Films with (11-20) faces: mean nearest-neighbour distance and surface energy

Listed below are 13 films with (11-20) faces. Their mean nearest-neighbour distance and surface energy were calculated in UPET with PET-OMat-S.

| crystal | crystal structure | film | mean nearest-neighbour distance (Å) | surface energy (J/m²) |
|---|---|---|---|---|
| SnPbTeS(11-20) | R3m | 8.8 Å | 2.771 | 0.2 |
| GaInSbP(11-20) | R3m | 4.3 Å | 2.472 | 0.2 |
| GaInSb2(11-20) | P3m1 | 6.7 Å | 2.728 | 0.3 |
| MgPb(11-20) | R-3m | 5.3 Å | 3.122 | 0.4 |
| MgZn2CdS4(11-20) | P3m1 | 5.9 Å | 2.358 | 0.4 |
| In2AsP(11-20) | R3m | 4.3 Å | 2.554 | 0.4 |
| In4CdP4Se(11-20) | R3m | 6.3 Å | 2.552 | 0.5 |
| AuPd(11-20) | R-3m | 7.1 Å | 2.769 | 1.3 |
| MgBC(11-20) | P-6m2 | 8.5 Å | 1.868 | 1.4 |
| CoNiSi4(11-20) | R-3m | 7.5 Å | 2.309 | 1.5 |
| SiSnC2(11-20) | R3m | 8.3 Å | 1.922 | 1.8 |
| WSiC2(11-20) | R3m | 4.7 Å | 1.874 | 2.0 |
| Ti3NbAl2C2(11-20) | P3m1 | 7.7 Å | 2.233 | 2.4 |

Mostly, a crystal with a larger mean nearest-neighbour distance has a lower surface energy. AuPd(11-20) and GaInSbP(11-20) go against this. AuPd(11-20) has the larger mean nearest-neighbour distance (2.769 Å against 2.472 Å) but a higher surface energy (1.3 J/m² against 0.2 J/m²). Mean nearest-neighbour distance is largest for MgPb(11-20) (3.122 Å) and smallest for MgBC(11-20) (1.868 Å).